## Elastic constant C44, Young's modulus and elastic constant C12 of crystals that contain antimony

Here we compare 10 crystals that contain antimony by their elastic constant C44, Young's modulus and elastic constant C12. Every value comes from a PBEsol calculation in VASP.

| crystal | structure | C44 (GPa) | Young's modulus (GPa) | C12 (GPa) |
|---|---|---|---|---|
| CaMg2SbN | P4/mmm | 56.1 | 138 | 62 |
| ZrRuSb | half-Heusler | 44.0 | 134 | 111 |
| Al4GaSb5 | I-4 | 37.2 | 74 | 34 |
| In2BSb2As | I-4m2 | 35.8 | 68 | 42 |
| Al4GaSb2As3 | R3m | 29.4 | 84 | 40 |
| GaTlSb2 | P-4m2 | 25.3 | 52 | 23 |
| Ba2Ca2BiSbS | I4mm | 15.4 | 59 | 14 |
| Ti3Sb | Pm-3n | 13.6 | 79 | 83 |
| Rb2Ca2SbAs | P4mm | 6.9 | 27 | 5 |
| Ag3SbTe4 | Pm-3m | 4.4 | 49 | 26 |

No crystal here has an elastic constant C44 above that of CaMg2SbN, 56.1 GPa, and none falls below that of Ag3SbTe4, 4.4 GPa. Where the Young's modulus is higher, the elastic constant C44 tends to be higher too. Compare Al4GaSb2As3 with Al4GaSb5. The Young's modulus is higher for Al4GaSb2As3, 84 GPa against 74 GPa, and still the elastic constant C44 of Al4GaSb2As3 is lower: 29.4 GPa against 37.2 GPa.